This table gives computed density of states near the Fermi level and Fermi velocity for 8 crystals of space group P4mm. The calculations used PBE as implemented in FLEUR MaX-R8.1. The crystal structures were relaxed beforehand with r2SCAN. We list the mean atomic mass for reference. It derives from the formula, not from the calculations.

| crystal | mean atomic mass (u) | DOS within 0.2 eV of the Fermi level (states/eV per atom) | mean Fermi velocity (×10⁵ m/s) |
|---|---|---|---|
| Ta2CuRu | 131.63 | 0.477 | 3.9 |
| CuRuMo2 | 89.13 | 1.033 | 2.5 |
| VIrRuGe | 104.22 | 0.843 | 3.8 |
| ZrTaZnPt | 133.16 | 0.932 | 3.8 |
| IrRuSiGe | 98.50 | 0.465 | 5.1 |
| Ti2CuRu | 65.09 | 0.962 | 2.6 |
| HfTaZnPt | 154.97 | 0.895 | 3.7 |
| ZnPbSe2 | 107.63 | 0.237 | 5.5 |

- We observe an inverse trend between the density of states near the Fermi level and the Fermi velocity. Exceptions may occur.
- Compare ZrTaZnPt with HfTaZnPt. The density of states near the Fermi level is higher for ZrTaZnPt (0.932 states/eV per atom against 0.895 states/eV per atom). The Fermi velocity is higher for ZrTaZnPt (3.8 ×10⁵ m/s against 3.7 ×10⁵ m/s).
- ZnPbSe2 has the highest Fermi velocity in the table, at 5.5 ×10⁵ m/s. CuRuMo2 has the lowest, at 2.5 ×10⁵ m/s.
- Averaged over the 3 crystals that contain copper, the Fermi velocity is 3.0 ×10⁵ m/s. The other crystals give a mean of 4.4 ×10⁵ m/s.